Below are rev-vdW-DF2 values of mean nearest-neighbour distance and basal-plane Drude plasma energy for 9 crystals of three elements, all calculated with VASP 6.6.1.

```
crystal	structure	mean nearest-neighbour distance (Å)	basal-plane Drude plasma energy (eV)
ZrTaC2	P4/mmm	2.2762	6.16
TiMoSe4	P-3m1	2.5524	3.13
NaAl2As2	R-3m	2.5834	3.59
NaMg2As2	R-3m	2.7032	1.70
TiPdTe4	P-3m1	2.7413	2.89
NaSn2As2	R-3m	2.7876	3.09
HfPdTe4	P-3m1	2.7932	2.75
ZrPdTe4	P-3m1	2.8046	2.94
ZrMoTe4	P-6m2	2.8234	2.34
```

The basal-plane Drude plasma energy is usually lower where the mean nearest-neighbour distance is larger. Compared with NaMg2As2, ZrPdTe4 has a larger mean nearest-neighbour distance (2.8046 Å versus 2.7032 Å) and yet a higher basal-plane Drude plasma energy (2.94 eV versus 1.70 eV).